# Band gap and effective electron mass in crystals of space group Cmmm, calculated values

Below are 7 crystals of space group Cmmm. The columns give their band gap and effective electron mass. These values come from PBE calculations in GPAW. The mean atomic mass is not a calculated result. It follows from the formula.

```json
[
  {"crystal": "Y2ScTaO7", "band gap (eV)": 3.164, "mean atomic mass (u)": 46.88, "electron mass (mₑ)": 0.8},
  {"crystal": "TiTeO4", "band gap (eV)": 0.808, "mean atomic mass (u)": 39.91, "electron mass (mₑ)": 0.4},
  {"crystal": "Ba2SrTi3O9", "band gap (eV)": 1.778, "mean atomic mass (u)": 43.32, "electron mass (mₑ)": 0.6},
  {"crystal": "MgZnBr4", "band gap (eV)": 2.173, "mean atomic mass (u)": 68.22, "electron mass (mₑ)": 0.3},
  {"crystal": "Si3SnO8", "band gap (eV)": 3.096, "mean atomic mass (u)": 27.58, "electron mass (mₑ)": 0.3},
  {"crystal": "MgZnCl4", "band gap (eV)": 3.298, "mean atomic mass (u)": 38.58, "electron mass (mₑ)": 0.4},
  {"crystal": "MgZnF4", "band gap (eV)": 4.812, "mean atomic mass (u)": 27.61, "electron mass (mₑ)": 0.5}
]
```

Knowing the effective electron mass does not help to predict the mean atomic mass for these crystals.